This covers 9 crystals that contain zinc. The density, mean nearest-neighbour distance, elastic constant C11 and transverse speed of sound in the table were all obtained from PET-OMAD-S calculations in UPET 0.3.1.

```
crystal               density (g/cm³)  mean nearest-neighbour distance (Å)  C11 (GPa)  transverse speed of sound (km/s)
Mg3ZnSn2O8 (R-3m)                 5.3                               2.0061      272.2                              3.88
Zn2AsH (P4/mmm)                   6.2                               2.1434      122.8                              2.19
Zn4BeTe5 (I-4m2)                  5.6                               2.5770       88.6                              2.11
ZnHgS2 (P4/mmm)                   7.5                               2.6200      128.0                              2.09
ZnCdO2 (P3m1)                     6.3                               2.0433      145.5                              2.05
Zn2Sn2TeSe3 (P4/mmm)              6.5                               2.8408      122.0                              2.00
ZnHgSeS (P3m1)                    6.6                               2.4416       79.6                              1.77
HgZnTe2 (P3m1)                    6.9                               2.6840       63.4                              1.51
HgZnTe2 (P6_3mc)                  6.9                               2.6808       62.9                              1.47
```

Broadly, the crystals with a higher elastic constant C11 are the ones with a higher transverse speed of sound, though there are exceptions. ZnCdO2 doesn't fit that tendency. Its elastic constant C11 is higher than that of Zn2AsH (145.5 GPa against 122.8 GPa), yet its transverse speed of sound is lower (2.05 km/s against 2.19 km/s). Of all the crystals listed, Mg3ZnSn2O8 has the highest transverse speed of sound and HgZnTe2 (P6_3mc) the lowest transverse speed of sound: 3.88 km/s and 1.47 km/s, respectively. The 4 crystals that contain mercury have a mean transverse speed of sound of 1.71 km/s. The rest come to 2.45 km/s.